## Ionisation energy and band gap across a set of sheets that contain hafnium

The table below lists the calculated ionisation energy and band gap of 6 sheets that contain hafnium, obtained with SCAN in VASP 6.6.1. The crystal structures had been relaxed beforehand with r2SCAN.

| crystal | ionisation energy (eV) | band gap (eV) |
|---|---|---|
| Zr2HfTiS8 | 6.65 | 1.14 |
| ZrHf2TiS8 | 6.62 | 1.14 |
| Hf3TiS8 | 6.59 | 1.11 |
| HfSn3Se2S6 | 6.59 | 0.79 |
| Hf3SnSe2S6 | 6.49 | 0.43 |
| HfSeS | 6.13 | 1.01 |

- Of the crystals in the table, 3 contain selenium. Their mean band gap is 0.74 eV, against 1.13 eV for the others.
- There is a general trend for the band gap to be larger where the ionisation energy is higher.
- Not every crystal follows this pattern. Compare HfSn3Se2S6 and HfSeS, whose ionisation energy values are 6.59 eV and 6.13 eV, respectively. Although the ionisation energy of HfSn3Se2S6 is higher, its band gap (0.79 eV) is smaller than that of HfSeS (1.01 eV).